Calculated transverse speed of sound and elastic constant C33 for crystals that contain gallium

For 13 crystals that contain gallium the table gives transverse speed of sound and elastic constant C33, each value calculated at the PET-MAD-S 1.6 level with UPET.

| crystal | transverse speed of sound (km/s) | C33 (GPa) |
|---|---|---|
| LiGaPdH6 (P-31c) | 2.7 | 98 |
| GaAlAs2 (P-4m2) | 3.0 | 102 |
| Ga4Sb2AsP (P-42m) | 2.6 | 92 |
| Al3GaInSb5 (R3m) | 2.3 | 95 |
| NaAlGa3 (P6/mmm) | 1.6 | 77 |
| AlGaIn2Sb2As2 (P-4m2) | 2.3 | 78 |
| Ga2InSb2P (I-4m2) | 2.3 | 80 |
| Al2Ga2Sb3As (R3m) | 2.6 | 113 |
| Ga2In2BiSbP2 (P3m1) | 1.9 | 104 |
| GaBP2 (R3m) | 4.6 | 281 |
| Ga3In2Sb5 (R3m) | 2.1 | 92 |
| Ga2TeSe2 (I4_1md) | 2.0 | 43 |
| AlGa4As5 (R3m) | 2.9 | 134 |

If you run down the column, GaBP2 has the highest elastic constant C33 at 281 GPa, and Ga2TeSe2 has the lowest at 43 GPa. The transverse speed of sound and the elastic constant C33 go the same way on the whole, in that the higher the one, the higher the other, as a rule rather than without fail. An exception is Ga4Sb2AsP: its transverse speed of sound is higher than that of Ga2In2BiSbP2 (2.6 km/s against 1.9 km/s), yet its elastic constant C33 is lower (92 GPa against 104 GPa).

These calculations don't tell us whether all of these crystals can actually be made, and some of them exist only on paper.